Effective electron mass, volume per atom and formation energy for a set of crystals that contain oxygen

For 8 crystals that contain oxygen, the table gives effective electron mass, volume per atom and formation energy. The values come from LDA calculations run in Quantum ESPRESSO.

\begin{tabular}{lrrr}
\hline
crystal & electron mass (mₑ) & volume per atom (Å³) & formation energy (eV/atom) \\
\hline
Ge2SnO6 (C222) & 0.395 & 17.86 & -1.6877 \\
TaPb2BiO6 (Fm-3m) & 0.310 & 14.89 & -1.8890 \\
NaPO3 (R-3c) & 1.059 & 7.70 & -2.0674 \\
ZrTiGe2O6 (P4mm) & 0.440 & 12.59 & -2.5350 \\
Sr2ScNbO6 (Amm2) & 0.943 & 12.84 & -3.4665 \\
SrTiO3 (cubic perovskite) & 0.520 & 11.42 & -3.5792 \\
SrCaHf2O6 (Imm2) & 0.642 & 12.76 & -3.7712 \\
HfO2 (fluorite) & 0.782 & 10.35 & -3.9048 \\
\hline
\end{tabular}

The effective electron mass is largest for NaPO3 and smallest for TaPb2BiO6, at 1.059 mₑ and 0.310 mₑ respectively. Crystals with a larger effective electron mass mostly have a smaller volume per atom. The trend does not hold for Sr2ScNbO6 and SrTiO3. Although the effective electron mass of Sr2ScNbO6 is larger (0.943 mₑ versus 0.520 mₑ), its volume per atom is larger (12.84 Å³ versus 11.42 Å³). Densities from LDA are usually slightly too high, because the volumes it gives are slightly smaller than measured.